### Calculated effective hole mass, band gap and mean nearest-neighbour distance for sheets that contain platinum

Below you'll find the effective hole mass, band gap and mean nearest-neighbour distance of 12 sheets that contain platinum. Everything was calculated in VASP at the r2SCAN level.

| crystal | hole mass (mₑ) | band gap (eV) | mean nearest-neighbour distance (Å) |
|---|---|---|---|
| PtO2 | 2.798 | 2.01 | 2.0362 |
| Pd2Pt2Te3Se4S | 2.304 | 1.53 | 2.4344 |
| Pd2Pt2TeSe4S3 | 1.052 | 1.52 | 2.3262 |
| PdPtSe2S2 | 0.874 | 1.51 | 2.2828 |
| PdPtTe2Se2 | 0.747 | 1.47 | 2.4997 |
| Zr2PtSe2S4 | 0.453 | 1.41 | 2.4791 |
| ZrPt2Se2S4 | 2.243 | 1.40 | 2.4350 |
| PtTeSe | 0.857 | 1.16 | 2.5948 |
| Pt4Te4Se3S | 0.994 | 1.15 | 2.5576 |
| PtTe2 | 0.468 | 0.84 | 2.6898 |
| HfPtSe3S | 0.327 | 0.78 | 2.5145 |
| ZrPtSe3S | 0.352 | 0.78 | 2.5225 |

Band gap and mean nearest-neighbour distance mostly pull in opposite directions in this table. It doesn't hold for PtTeSe compared with HfPtSe3S. Its band gap is larger (1.16 eV against 0.78 eV), yet its mean nearest-neighbour distance, at 2.5948 Å, is larger than that of HfPtSe3S, at 2.5145 Å. Likewise, for Pd2Pt2Te3Se4S and PdPtSe2S2 the band gap is larger for Pd2Pt2Te3Se4S (1.53 eV vs. 1.51 eV), while the mean nearest-neighbour distance of Pd2Pt2Te3Se4S is larger, 2.4344 Å against 2.2828 Å.